### Debye temperature, elastic constant C12 and longitudinal speed of sound of crystals that contain lithium

The Debye temperature, elastic constant C12 and longitudinal speed of sound given here for 8 crystals that contain lithium were obtained by calculation, using r2SCAN as implemented in GPAW 26.7.0.

```
crystal            elastic Debye temperature (K)  C12 (GPa)  longitudinal speed of sound (km/s)
LiGa2Co (Heusler)                            422      105.4                               5.407
Ca2LiGa (Heusler)                            341       20.0                               5.006
Li2TlPb (Heusler)                            144       30.2                               2.437
Ca2LiTl (Heusler)                            246       20.2                               3.718
Li6CdCl8 (Fm-3m)                             342       20.3                               4.693
Ca2LiIn (Heusler)                            295       21.2                               4.495
Li2Zn (P6/mmm)                               341       15.6                               4.435
Li2Pt (P6/mmm)                               264       35.7                               3.588
```

LiGa2Co has the highest Debye temperature in this set, 422 K, while Li2TlPb has the lowest, 144 K. There is a tendency, with some exceptions, for the Debye temperature to be higher in crystals where the longitudinal speed of sound is higher. Ca2LiGa and Li6CdCl8 go against this tendency. The longitudinal speed of sound of Ca2LiGa (5.006 km/s) is higher than that of Li6CdCl8 (4.693 km/s), yet its Debye temperature (341 K) is lower than the Debye temperature of Li6CdCl8 (342 K). The Debye temperature decreases step by step along Ca2LiGa 341 K, Ca2LiIn 295 K, Ca2LiTl 246 K, where one element is exchanged for the one below it in the same group.